Band gap and volume per atom of crystals that contain magnesium, calculated

Scope: 9 crystals that contain magnesium. Quantities: band gap and volume per atom. All were calculated with BEEF-vdW in VASP 6.6.1.

```
crystal        structure  band gap (eV)  volume per atom (Å³)
MgO            rock salt           4.64                 9.678
Mg2ZnC3N6           C2/m           2.97                11.215
MgO                  R3m           3.60                12.279
Mg2C3               Pnnm           1.79                12.768
MgZnSi      half-Heusler           0.00                19.151
Mg2Si       antifluorite           0.38                21.378
Mg7Zn              P-6m2           0.00                21.731
MgCu2SiSe4         I-42m           0.72                23.052
MgCdPb2P4            I-4           0.00                27.869
```

Sorting by volume per atom roughly reverses the order by band gap. A larger volume per atom mostly means a smaller band gap. MgCu2SiSe4 and MgZnSi go against this. MgCu2SiSe4 has the larger volume per atom (23.052 Å³ against 19.151 Å³), yet its band gap is larger: 0.72 eV against 0.00 eV. Mean band gap: 0.37 eV for the 3 crystals that contain silicon, 2.17 eV for the rest.